The table lists the calculated defect formation energy and maximum gap near the Fermi level of 16 oxygen interstitials, obtained with PBE+D3(BJ) in VASP 6.6.1.

| crystal | crystal structure | defect | defect formation energy (eV) | max. gap near the Fermi level (eV) |
|---|---|---|---|---|
| SnSeS | P3m1 | O interstitial, cell of 25 atoms | -0.72 | 0.396 |
| GaIn3Se4 | P3m1 | O interstitial, cell of 33 atoms | -0.68 | 0.535 |
| MoS2 | P6_3/mmc | O interstitial, cell of 25 atoms | 1.70 | 0.700 |
| WSe2 | P6_3/mmc | O interstitial, cell of 25 atoms | -0.06 | 0.776 |
| Sb2Se3 | Pnma | O interstitial, cell of 41 atoms | -0.13 | 0.810 |
| ZrHfS4 | P-3m1 | O interstitial, +1.5% biaxial strain in the (0001) plane, cell of 25 atoms | -1.30 | 0.826 |
| SeS | P2 | O interstitial, cell of 25 atoms | -0.65 | 0.852 |
| InSe | P6_3/mmc | O interstitial, −4.5% biaxial strain in the (0001) plane, cell of 33 atoms | -0.22 | 0.884 |
| HgO | P3_221 | O interstitial, −0.75% biaxial strain in the (0001) plane, cell of 25 atoms | 1.88 | 0.981 |
| AgSbBr4 | P2/m | O interstitial, cell of 25 atoms | -0.33 | 1.053 |
| GaInS2 | R3m | O interstitial, cell of 29 atoms | -0.61 | 1.248 |
| Ga3InS4 | P3m1 | O interstitial, cell of 33 atoms | -2.25 | 1.330 |
| SiSe2 | Ibam | O interstitial, cell of 37 atoms | -1.41 | 1.581 |
| Be3CS | P3m1 | O interstitial, −1.2% biaxial strain in the (0001) plane, cell of 36 atoms | -1.47 | 1.873 |
| Al2AsPO8 | P222 | O interstitial, cell of 25 atoms | 0.90 | 3.258 |
| MgCl2 | R-3m | O interstitial, +2% biaxial strain in the (0001) plane, cell of 37 atoms | 0.47 | 3.693 |

The maximum gap near the Fermi level ranges from 0.396 eV for the O interstitial in SnSeS to 3.693 eV for the O interstitial in MgCl2. For these crystals, defect formation energy and maximum gap near the Fermi level are not clearly related. For the 7 crystals that contain selenium, the mean maximum gap near the Fermi level is 0.833 eV, compared with 1.662 eV for the rest.